### Computed mean nearest-neighbour distance and minimum optical phonon frequency across crystals of space group Imm2

For 14 crystals of space group Imm2 I computed the mean nearest-neighbour distance and minimum optical phonon frequency with PBEsol in GPAW, and the results are collected in the table below.

```
crystal    mean nearest-neighbour distance (Å)  min. optical phonon at Γ (cm⁻¹)
TaMoC2                                   2.184                              203
TaMoN2                                   2.171                              201
Al3AsP2                                  2.384                              106
SiGe                                     2.393                               96
Si5Ge4C                                  2.207                               72
Si4GeSn                                  2.424                               72
Si3Ge                                    2.366                               71
Al3Sb2As                                 2.534                               63
Ga3SbAs2                                 2.490                               59
SiGe4Sn                                  2.480                               56
Ga3Sb2As                                 2.529                               53
In3Sb2As                                 2.695                               40
Zn2HgSeS2                                2.377                               38
Li2SnTe3                                 2.711                               19
```

On the whole, a higher minimum optical phonon frequency goes along with a smaller mean nearest-neighbour distance in this set. This does not hold for Al3Sb2As and Zn2HgSeS2: the minimum optical phonon frequency of Al3Sb2As is higher (63 cm⁻¹ compared with 38 cm⁻¹), but its mean nearest-neighbour distance is larger, 2.534 Å against 2.377 Å. Likewise, the minimum optical phonon frequency of SiGe is higher than that of Si3Ge (96 cm⁻¹ compared with 71 cm⁻¹), although its mean nearest-neighbour distance (2.393 Å) is larger than the 2.366 Å found for Si3Ge.